Below are the mean nearest-neighbour distance, effective electron mass, minimum direct gap and effective hole mass of 10 crystals of space group P3m1. All values come from PW91 calculations run in SIESTA 5.4.2.

| crystal | mean nearest-neighbour distance (Å) | electron mass (mₑ) | minimum direct gap (eV) | hole mass (mₑ) |
|---|---|---|---|---|
| GaAl3N4 | 1.919 | 0.27 | 3.23 | 0.7 |
| Zn6SeS5 | 2.361 | 0.16 | 1.74 | 0.4 |
| Mg2AsI | 2.746 | 0.12 | 1.51 | 0.3 |
| Mg3TeSeS | 2.586 | 0.21 | 1.48 | 0.5 |
| CdZnS2 | 2.424 | 0.15 | 1.43 | 0.4 |
| Mg3CdO4 | 2.026 | 0.30 | 1.20 | 1.1 |
| SrGaSiH | 2.131 | 0.25 | 0.99 | 0.4 |
| AlInB2N4 | 1.690 | 0.48 | 0.90 | 0.8 |
| Cd6SeS5 | 2.564 | 0.11 | 0.86 | 0.4 |
| ScGaSb2 | 2.762 | 0.07 | 0.39 | 0.1 |

In general, a larger effective electron mass goes with a smaller mean nearest-neighbour distance in this table. Compare Mg3TeSeS and CdZnS2: the effective electron mass is 0.21 mₑ for Mg3TeSeS and 0.15 mₑ for CdZnS2, so Mg3TeSeS has the larger effective electron mass. Its mean nearest-neighbour distance is nevertheless larger, at 2.586 Å against 2.424 Å. Across the table, ScGaSb2 is at the top end of the mean nearest-neighbour distance range with 2.762 Å, and AlInB2N4 is at the bottom end with 1.690 Å.

Whether each of these crystals can actually be made is not shown by such calculations, and some exist only on paper.